# Density, band gap, density of states near the Fermi level and mean nearest-neighbour distance across crystals of space group R-3 that contain fluorine

We calculated the density, band gap, density of states near the Fermi level and mean nearest-neighbour distance of 7 crystals of space group R-3 that contain fluorine. The method was PBE, and the runs were done in VASP. With PBE, the calculated band gaps usually come out smaller than measured.

| crystal | density (g/cm³) | band gap (eV) | DOS within 0.2 eV of the Fermi level (states/eV per atom) | mean nearest-neighbour distance (Å) |
|---|---|---|---|---|
| CuSnF6 | 4.2 | 0.000 | 0.49 | 2.01 |
| MnWF6 | 4.4 | 0.000 | 0.82 | 2.00 |
| ZnWF6 | 5.3 | 0.000 | 1.71 | 2.00 |
| CrSnF6 | 3.7 | 0.000 | 0.26 | 1.98 |
| LiPtF6 | 5.0 | 0.000 | 1.01 | 1.94 |
| LiIrF6 | 4.7 | 0.000 | 0.82 | 1.93 |
| LiRhF6 | 3.5 | 0.000 | 0.77 | 1.91 |

For these crystals, the density and the mean nearest-neighbour distance show no clear link. In the table, CuSnF6 has the largest mean nearest-neighbour distance. That value is 2.01 Å. At the other end sits LiRhF6, with 1.91 Å.